Calculated substitution energy and distance to the site's neighbours of point defects in crystals that contain tungsten

The following table gives calculated values for 7 point defects in crystals that contain tungsten: the substitution energy and distance to the site's neighbours, obtained with PET-OMat-S+D3(BJ) in UPET.

| crystal | crystal structure | defect | substitution energy (eV) | mean distance to neighbours (Å) |
|---|---|---|---|---|
| WMoSeS3 | P3m1 | Re-doped, cell of 24 atoms | 1.30 | 2.3946 |
| W4TeS7 | P3m1 | Sc-doped, cell of 36 atoms | −0.47 | 2.5053 |
| W2TeSeS2 | P3m1 | Nb-doped, cell of 24 atoms | −1.04 | 2.6028 |
| W4Se3S5 | P3m1 | Cl-doped, cell of 36 atoms | 0.81 | 2.5219 |
| WMoS4 | P-6m2 | Sb-doped, cell of 24 atoms | 5.36 | 2.5299 |
| WSeS | P-6m2 | Bi-doped, cell of 36 atoms | 2.47 | 2.8504 |
| W4Te3Se5 | P3m1 | Nb-doped, cell of 36 atoms | −1.17 | 2.6641 |

Sorting the crystals by substitution energy leaves the distance to the site's neighbours without any clear order, so the two appear unrelated in this set. No crystal in the table has a substitution energy above that of Sb-doped WMoS4, which is 5.36 eV, and none has one below that of Nb-doped W4Te3Se5, which is −1.17 eV.

Each defect is neutral, and its energy is counted for atoms exchanged with the pure elements.